**Crystals of space group Imm2 that contain phosphorus and their calculated density, lattice parameter a and formation energy**

We calculated the density, lattice parameter a and formation energy of 6 crystals of space group Imm2 that contain phosphorus using PBE+D3 as implemented in SIESTA, and the results are collected in the following table. The column of mean atomic masses is derived from the formulas and is not a result of the calculations.

\begin{tabular}{lrrrr}
\hline
crystal & density (g/cm³) & a (Å) & formation energy (eV/atom) & mean atomic mass (u) \\
\hline
Al5P4N & 2.48 & 3.723 & -0.713 & 27 \\
Al3As2P & 3.23 & 3.991 & -0.555 & 44 \\
Al3SbAsP & 3.48 & 4.113 & -0.391 & 51 \\
Ga3SbAsP & 4.90 & 4.120 & -0.278 & 73 \\
In7As2P5 & 4.84 & 4.255 & -0.252 & 79 \\
In3SbAsP & 5.20 & 4.424 & -0.185 & 95 \\
\hline
\end{tabular}

The order of the crystals by mean atomic mass coincides fully with their order by lattice parameter a. The 3 crystals that contain aluminium have a mean lattice parameter a of 3.942 Å, while the remaining ones average 4.266 Å. Among the crystals in the table, In3SbAsP has the largest lattice parameter a (4.424 Å), whereas Al5P4N has the smallest (3.723 Å). Replacing one element by its heavier group neighbour raises the lattice parameter a at each step of the series Al3SbAsP 4.113 Å, Ga3SbAsP 4.120 Å, In3SbAsP 4.424 Å.